### Gallium-doped crystals: change in volume per atom, substitution energy and distance to the site's neighbours

The data set covers 9 gallium-doped crystals. For each of them it gives the change in volume per atom, substitution energy and distance to the site's neighbours, calculated with MACE-MPA-0 using MACE.

| crystal | crystal structure | defect | change in volume (%) | substitution energy (eV) | mean distance to neighbours (Å) |
|---|---|---|---|---|---|
| CoNiSi4 | P4/mmm | Ga-doped, cell of 24 atoms | 3.5 | 3.54 | 2.5111 |
| HfMnBe24 | C2/m | Ga-doped, cell of 26 atoms | 3.6 | 0.72 | 2.4733 |
| In2CdTe4 | I-4 | Ga-doped, cell of 35 atoms | −1.4 | 0.43 | 2.6975 |
| Al2CdTe4 | I4_1/amd | Ga-doped, cell of 28 atoms | −1.3 | 0.11 | 2.7245 |
| TaNbWSi6 | P2 | Ga-doped, cell of 36 atoms | 0.5 | 0.69 | 2.8385 |
| Zn2SiSnO6 | P2_1/c | Ga-doped, cell of 40 atoms | 2.2 | 2.91 | 1.9746 |
| ZnSiAsP | Cc | Ga-doped, cell of 32 atoms | 0.9 | 0.00 | 2.4054 |
| ZrSiO4 | I4_1/a | Ga-doped, cell of 60 atoms | 1.4 | 4.07 | 1.8620 |
| MoSi3C4 | Cm | Ga-doped, cell of 32 atoms | 1.3 | 1.25 | 2.0254 |

Of all entries, Ga-doped ZrSiO4 has the highest substitution energy (4.07 eV) and Ga-doped ZnSiAsP the lowest (0.00 eV). Crystals with a larger change in volume per atom mostly have a higher substitution energy as well, though the rule does not hold for every pair. For Ga-doped HfMnBe24 and Ga-doped ZrSiO4 the tendency is reversed: change in volume per atom 3.6 % against 1.4 %, substitution energy 0.72 eV against 4.07 eV, so Ga-doped HfMnBe24 has the larger change in volume per atom but the lower substitution energy. With a change in volume per atom of 0.9 % against −1.4 % for Ga-doped In2CdTe4, Ga-doped ZnSiAsP has the larger change in volume per atom of the two. Here too the tendency fails, since the substitution energy of Ga-doped ZnSiAsP (0.00 eV) is lower than that of Ga-doped In2CdTe4 (0.43 eV). A mean substitution energy of 2.08 eV is found for the 6 crystals that contain silicon, and one of 0.42 eV for all others. The defects are neutral, and their energies are for atoms exchanged with the pure elements.